# Crystals of space group Cm: calculated minimum direct gap and volume per atom

This memo covers 17 crystals of space group Cm. For each one the table gives the minimum direct gap and volume per atom, calculated with r2SCAN in the unnamed plane-wave code.

| crystal | minimum direct gap (eV) | volume per atom (Å³) |
|---|---|---|
| HgCdSe2 | 0.2 | 29.20 |
| ZnInCuSe3 | 0.2 | 23.95 |
| ZnGaCuSe3 | 0.4 | 22.15 |
| Ga4SbAs3 | 0.5 | 24.21 |
| Zn2InAgSe4 | 0.5 | 25.30 |
| Al4As2PN | 0.5 | 18.51 |
| Cu2HgSiTeSeS2 | 0.6 | 22.18 |
| GaB4As5 | 1.0 | 15.26 |
| AlIn2BN4 | 1.0 | 11.51 |
| ZnAlCuSe3 | 1.1 | 22.02 |
| Al6SbAsP4 | 1.5 | 22.22 |
| AlGa2In3P6 | 1.5 | 22.94 |
| AlGaAsP | 2.1 | 21.58 |
| NbIn2SbO8 | 2.8 | 14.21 |
| CuCNO | 2.8 | 13.27 |
| HfTi2Pb3O9 | 3.0 | 13.27 |
| LaScTa2O8 | 4.2 | 13.40 |

I see a steady decrease of the minimum direct gap in ZnAlCuSe3 1.1 eV, ZnGaCuSe3 0.4 eV, ZnInCuSe3 0.2 eV, where one element moves down its group from one crystal to the next. I see a tendency for the minimum direct gap to run against the volume per atom: where the volume per atom is larger, the minimum direct gap is mostly smaller. I find that AlGa2In3P6 and Al4As2PN break the tendency. AlGa2In3P6 has the larger volume per atom (22.94 Å³ to 18.51 Å³), while its minimum direct gap, 1.5 eV, is larger than that of Al4As2PN, 0.5 eV. Averaged over the 4 crystals that contain oxygen, the minimum direct gap is 3.2 eV, against 0.9 eV for the rest.